Worked example: band gap and effective electron mass of crystals of three elements

We start from a table of 8 crystals of three elements. The columns give the band gap and effective electron mass, which were obtained from r2SCAN calculations run in the unnamed plane-wave code. The atomic positions and cell shapes were taken from a relaxation with PBEsol. Note the difference in kind here: the mean atomic mass comes from the formula alone, not from the calculations.

| crystal | band gap (eV) | electron mass (mₑ) | mean atomic mass (u) |
|---|---|---|---|
| TaNb3O10 (P1) | 3.140 | 1.41 | 44.26 |
| Zr4SO7 (Pmm2) | 2.079 | 0.92 | 42.41 |
| HfSi2O6 (C222) | 5.510 | 0.56 | 36.74 |
| B6P5N (P31m) | 0.983 | 0.33 | 19.48 |
| Al2AsP (R3m) | 1.720 | 0.32 | 39.96 |
| CuAgBr2 (R-3m) | 0.723 | 0.21 | 82.81 |
| Ge2SnN4 (R3m) | 1.392 | 0.16 | 45.71 |
| AlGa4As5 (R3m) | 1.153 | 0.07 | 68.05 |

If we sort by effective electron mass, TaNb3O10 comes out on top with 1.41 mₑ and AlGa4As5 ends up last with 0.07 mₑ. There is a clear tendency here: where the band gap is larger, the effective electron mass is usually larger too. Compare Ge2SnN4 and B6P5N. Ge2SnN4 has the larger band gap, 1.392 eV against 0.983 eV. But its effective electron mass, 0.16 mₑ, is smaller than the 0.33 mₑ of B6P5N.